We calculated the mean nearest-neighbour distance and Fermi velocity of 12 crystals that contain titanium with r2SCAN+D3(BJ), using the unnamed code, and collected the results in this table.

```
crystal,structure,mean nearest-neighbour distance (Å),mean Fermi velocity (×10⁵ m/s)
TiNbCN,P4/mmm,2.161,7.4
TiSi2,Immm,2.606,6.9
TiGe2,Immm,2.732,6.3
TiAl2,I4/mmm,2.768,6.0
TiAlRu2,P4/mmm,2.603,4.1
TiCu,P4/nmm,2.561,4.0
TiNb,Cmmm,2.811,3.7
TiTa,Cmmm,2.814,3.7
TiSe2,R-3m,2.546,3.6
TiSe2,CdI2 type,2.545,3.5
HfTiSi,R3m,2.496,2.6
TiTe2,R3m,2.783,2.0
```

For this set, the Fermi velocity and the mean nearest-neighbour distance look largely unrelated. Among these, TiTa has the largest mean nearest-neighbour distance (2.814 Å) and TiNbCN has the smallest mean nearest-neighbour distance (2.161 Å).